# Sheets that contain indium compared by ionisation energy and minimum direct gap

The table below lists the calculated ionisation energy and minimum direct gap of 9 sheets that contain indium. All values were obtained with r2SCAN+D3(BJ) in the unnamed code.

| crystal | form | ionisation energy (eV) | minimum direct gap (eV) |
|---|---|---|---|
| In2Bi2Sb2Te9 | 2 layers | 5.198 | 0.60 |
| InGeTe3 | single layer | 5.512 | 1.33 |
| InTe | parallel, Te over a hollow | 5.265 | 1.46 |
| InS | 3 layers | 6.197 | 1.55 |
| InSbS | 4 layers | 5.287 | 1.55 |
| In2SeS | 2 layers | 6.003 | 1.66 |
| In2Se3 | single layer | 5.699 | 1.76 |
| Ga3InSe4 | 2 layers | 5.828 | 1.82 |
| GaIn2Se3 | single layer | 6.165 | 2.25 |

The largest minimum direct gap in the table belongs to GaIn2Se3 (2.25 eV), the smallest to In2Bi2Sb2Te9 (0.60 eV). A larger minimum direct gap usually goes along with a higher ionisation energy, although the pattern is not strict. One departure from the rule concerns Ga3InSe4 and InS. Although Ga3InSe4 has the larger minimum direct gap (1.82 eV, compared with 1.55 eV), its ionisation energy of 5.828 eV is lower than the 6.197 eV of InS. The 3 crystals that contain tellurium have a mean minimum direct gap of 1.13 eV, the others one of 1.77 eV.